Using VASP at the PBEsol level, I obtained the maximum atomic spin moment and density of states near the Fermi level for 6 hafnium-doped crystals, as tabulated below.

```json
[
  {"crystal": "MnB2", "crystal structure": "P6/mmm", "defect": "Hf-doped, cell of 24 atoms", "max. spin moment of an atom (μB)": 2.24, "DOS within 0.4 eV of the Fermi level (states/eV per atom)": 0.34},
  {"crystal": "TiCrB4", "crystal structure": "P6/mmm", "defect": "Hf-doped, cell of 24 atoms", "max. spin moment of an atom (μB)": 1.17, "DOS within 0.4 eV of the Fermi level (states/eV per atom)": 0.49},
  {"crystal": "ScCo2Sn", "crystal structure": "Heusler", "defect": "Hf-doped, cell of 32 atoms", "max. spin moment of an atom (μB)": 0.69, "DOS within 0.4 eV of the Fermi level (states/eV per atom)": 0.53},
  {"crystal": "ZrCoNiSi2", "crystal structure": "I-4m2", "defect": "Hf-doped, cell of 25 atoms", "max. spin moment of an atom (μB)": 0.40, "DOS within 0.4 eV of the Fermi level (states/eV per atom)": 0.65},
  {"crystal": "ThCr2Si2", "crystal structure": "I4/mmm", "defect": "Hf-doped, cell of 25 atoms", "max. spin moment of an atom (μB)": 2.05, "DOS within 0.4 eV of the Fermi level (states/eV per atom)": 0.81},
  {"crystal": "TaCo2", "crystal structure": "cubic Laves", "defect": "Hf-doped, cell of 24 atoms", "max. spin moment of an atom (μB)": 0.35, "DOS within 0.4 eV of the Fermi level (states/eV per atom)": 1.37}
]
```

In terms of maximum atomic spin moment, Hf-doped MnB2 (2.24 μB) and Hf-doped TaCo2 (0.35 μB) mark the two ends of the set. Across the table, the density of states near the Fermi level and the maximum atomic spin moment broadly move in opposite directions.

Compare Hf-doped ThCr2Si2 and Hf-doped ScCo2Sn. The density of states near the Fermi level of Hf-doped ThCr2Si2 is higher (0.81 states/eV per atom against 0.53 states/eV per atom), but its maximum atomic spin moment is larger (2.05 μB against 0.69 μB), contrary to the tendency. Averaged over the 3 crystals that contain cobalt, the maximum atomic spin moment is 0.48 μB. The remaining crystals average 1.82 μB.